This table collects calculated densities of states near the Fermi level for 7 crystals that contain tungsten, obtained with revTPSS as implemented in VASP. Structural relaxation preceded the calculations and was done with PBEsol. No calculation is needed for the mean atomic mass, which is determined by the formula.

```
crystal,structure,mean atomic mass (u),DOS within 0.2 eV of the Fermi level (states/eV per atom)
WB4,Immm,45.42,0.079
HfW3C2N2,Pmm2,97.76,0.443
TaW7,P2/m,183.48,0.395
HfWO4,P4/mmm,71.05,0.679
W3Mo2,Fmmm,148.68,0.497
WMo3,P4/mmm,117.92,0.533
ZrHf2WN4,P-3m1,86.01,0.445
```

Between mean atomic mass and density of states near the Fermi level, the table shows no evident trend. Of all entries, HfWO4 has the highest density of states near the Fermi level (0.679 states/eV per atom) and WB4 the lowest (0.079 states/eV per atom).